For 10 crystals with the rock-salt structure, the minimum direct gaps were calculated with PW91 using FLEUR MaX-R8.1, and the results are collected in the table. The calculations started from crystal structures that had been relaxed with r2SCAN. The mean atomic mass was taken from the chemical formula and was not calculated.

```
crystal  minimum direct gap (eV)  mean atomic mass (u)
BaS                          2.4                 84.70
BaSe                         2.2                108.15
SrSe                         2.8                 83.30
PbS                          0.4                119.63
MgS                          3.8                 28.18
BaO                          2.1                 76.66
AgCl                         3.0                 71.66
BaTe                         2.0                132.47
CaSe                         3.0                 59.52
PbSe                         0.4                143.09
```

For CaSe 3.0 eV, SrSe 2.8 eV, BaSe 2.2 eV, which differed only in one element taken from further down the same group, the minimum direct gap fell at each step. Across the table, the mean atomic mass was generally lower for crystals whose minimum direct gap was larger. BaS did not follow this tendency. Its minimum direct gap was larger than that of BaO (2.4 eV against 2.1 eV), yet its mean atomic mass was higher, at 84.70 u against 76.66 u.